Fermi velocity and density of states near the Fermi level across crystals of two elements

The table lists the Fermi velocity and density of states near the Fermi level of 13 crystals of two elements, calculated with r2SCAN in GPAW. A relaxation with PBE provides the crystal structures used here. The formula alone fixes the mean atomic mass, so it is not a calculated result.

```
crystal     structure  mean Fermi velocity (×10⁵ m/s)  mean atomic mass (u)  DOS within 0.2 eV of the Fermi level (states/eV per atom)
FeN         rock salt                           5.133                 34.93                                                       0.71
TiSi             Cmmm                           4.734                 37.98                                                       0.55
AlNi           P4/mmm                           7.415                 42.84                                                       0.41
AlCu        NiAs type                          10.033                 45.26                                                       0.41
Ti2Zn          I4/mmm                           3.018                 53.70                                                       0.87
MoSi        CsCl type                           4.477                 62.02                                                       1.11
AlRh        CsCl type                           5.894                 64.95                                                       0.26
NiGe             Pmmn                           5.998                 65.66                                                       0.30
Ga2Co          P4/mmm                           6.061                 66.13                                                       0.36
Al2Au    antifluorite                          11.294                 83.64                                                       0.29
NiPt        CsCl type                           3.636                126.89                                                       1.48
TaMo             Cmmm                           6.513                138.45                                                       0.72
PdPt2       CdI2 type                           3.469                165.53                                                       1.79
```

A higher Fermi velocity tends to go with a lower density of states near the Fermi level. AlCu breaks the pattern relative to AlRh. Its Fermi velocity is higher (10.033 ×10⁵ m/s against 5.894 ×10⁵ m/s), and still its density of states near the Fermi level is higher (0.41 states/eV per atom against 0.26 states/eV per atom). Crystals that contain aluminium (4 of them) reach a mean Fermi velocity of 8.659 ×10⁵ m/s, against 4.782 ×10⁵ m/s for the rest.